Table of surface energy and mean nearest-neighbour distance for films with (110) faces

The table lists the surface energy and mean nearest-neighbour distance of 14 films with (110) faces, calculated with PET-OMat-S in UPET.

| crystal | crystal structure | film | surface energy (J/m²) | mean nearest-neighbour distance (Å) |
|---|---|---|---|---|
| ZrTiN2(110) | P4/mmm | 4.4 Å | 1.1 | 2.1191 |
| TaCoSb(110) | half-Heusler | 6.3 Å | 1.1 | 2.5293 |
| SrSi2(110) | I4_1/amd | 6.2 Å | 0.6 | 2.5997 |
| NiPdSi(110) | half-Heusler | 9.8 Å | 1.3 | 2.3560 |
| NiPtSi(110) | I-4m2 | 9.8 Å | 1.5 | 2.3635 |
| In2Ir(110) | antifluorite | 6.7 Å | 0.9 | 2.7384 |
| TaNbRu2(110) | P4/mmm | 4.3 Å | 2.3 | 2.6095 |
| ZnS(110) | zinc blende | 7.6 Å | 0.4 | 2.2968 |
| WMo(110) | Cmme | 5.1 Å | 3.0 | 2.5010 |
| LiAgF2(110) | I-42d | 9.2 Å | 0.3 | 1.9336 |
| LaSb2(110) | Cmce | 6.6 Å | 0.6 | 3.0590 |
| Mn3Si(110) | Fm-3m | 8.0 Å | 2.3 | 2.4273 |
| TiMoN(110) | I4_1md | 4.4 Å | 2.4 | 1.9523 |
| CoNi2Pt3(110) | P4/mmm | 5.7 Å | 2.2 | 2.6021 |

- Of the crystals listed, LaSb2(110) has the largest mean nearest-neighbour distance, at 3.0590 Å, and LiAgF2(110) the smallest, at 1.9336 Å.
- The mean nearest-neighbour distance and the surface energy vary here without a clear connection.
- A near match in mean nearest-neighbour distance (2.5293 Å for TaCoSb(110), 2.5010 Å for WMo(110)) comes with a clear gap in surface energy (1.1 J/m² against 3.0 J/m²).